Table of width of the top valence band and c/a ratio for crystals that contain indium

For 11 crystals that contain indium, the table gives the width of the top valence band and c/a ratio as calculated with PBEsol. The calculations were run in the unnamed code.

```json
[
  {"crystal": "TlInTe2 (I4/mcm)", "top valence band width (eV)": 1.2, "c/a": 0.85},
  {"crystal": "CdIn2Se4 (P-42m)", "top valence band width (eV)": 0.8, "c/a": 1.02},
  {"crystal": "InP (wurtzite)", "top valence band width (eV)": 2.4, "c/a": 1.64},
  {"crystal": "In2O3 (P-3m1)", "top valence band width (eV)": 0.7, "c/a": 1.78},
  {"crystal": "AgInTe2 (chalcopyrite)", "top valence band width (eV)": 1.1, "c/a": 1.99},
  {"crystal": "In2HgTe4 (I-4)", "top valence band width (eV)": 1.1, "c/a": 1.99},
  {"crystal": "CdIn2Te4 (I-4)", "top valence band width (eV)": 1.0, "c/a": 1.99},
  {"crystal": "In2O3 (corundum)", "top valence band width (eV)": 0.2, "c/a": 2.64},
  {"crystal": "In2S3 (corundum)", "top valence band width (eV)": 0.5, "c/a": 2.68},
  {"crystal": "InGaZnO4 (R3m)", "top valence band width (eV)": 0.5, "c/a": 7.77},
  {"crystal": "Zn3InGaO6 (R3m)", "top valence band width (eV)": 0.6, "c/a": 12.58}
]
```

In this table, a larger width of the top valence band mostly goes along with a smaller c/a ratio. This does not hold for Zn3InGaO6 and In2O3 (corundum). Although Zn3InGaO6 has the larger width of the top valence band of the two (0.6 eV against 0.2 eV), its c/a ratio is larger, at 12.58 against 2.64. If only the 4 crystals that contain oxygen are considered, the mean c/a ratio is 6.19. The remaining crystals give a mean of 1.74. Looking at the c/a ratio column, Zn3InGaO6 comes out on top with 12.58 and TlInTe2 at the bottom with 0.85.